The table listed the volume per atom and density of 10 crystals with the diamond structure, calculated with BLYP in the unnamed code.

| crystal | volume per atom (Å³) | density (g/cm³) |
|---|---|---|
| Al | 29.2 | 1.5 |
| Mg | 45.4 | 0.9 |
| B | 8.5 | 2.1 |
| Hf | 37.4 | 7.9 |
| In | 42.8 | 4.5 |
| Ta | 29.9 | 10.1 |
| Os | 22.3 | 14.2 |
| Zr | 33.7 | 4.5 |
| Pt | 25.6 | 12.7 |
| Si | 21.2 | 2.2 |

- No clear relation between the volume per atom and the density appeared in this table.
- The density of each crystal followed from its mean atomic mass in u divided by its volume per atom in Å³, times 1.6605 for a result in g/cm³.
- The highest density was calculated for Os, at 14.2 g/cm³, and the lowest density for Mg, at 0.9 g/cm³.